## Point defects in crystals that contain arsenic: distance to the site's neighbours, density of states near the Fermi level and change in volume per atom

The table lists distance to the site's neighbours, density of states near the Fermi level and change in volume per atom for 7 point defects in crystals that contain arsenic. All values were calculated with PBEsol in VASP.

```
crystal      crystal structure                      defect  mean distance to neighbours (Å)  DOS within 0.4 eV of the Fermi level (states/eV per atom)  change in volume (%)
Mn3CuAs2                  P4mm                     12.5% P                             2.42                                                        0.6                −1.321
ZrRuAs                   P-62m  Sc-doped, cell of 27 atoms                             3.05                                                        0.5                −0.165
Nb2AsP                    Imm2                    11.1% Ge                             2.60                                                        0.3                 0.051
InBAsP                    P3m1  Ge-doped, cell of 36 atoms                             2.21                                                        0.1                −0.715
AlGa2AsN2                 P3m1  Mg-doped, cell of 24 atoms                             2.12                                                        0.1                 1.368
GaIn3AsN3                   Pm                    16.7% Cd                             2.21                                                        0.1                −1.087
Al2Ga4As3N3               P3m1  Zn-doped, cell of 36 atoms                             2.18                                                        0.1                −0.846
```

There is a tendency here. Crystals with a larger distance to the site's neighbours usually have a higher density of states near the Fermi level. An example that breaks the trend is Sc-doped ZrRuAs, whose distance to the site's neighbours of 3.05 Å is larger than the 2.42 Å of Mn3CuAs2 with 12.5% P, but whose density of states near the Fermi level of 0.5 states/eV per atom is lower than the 0.6 states/eV per atom of Mn3CuAs2 with 12.5% P.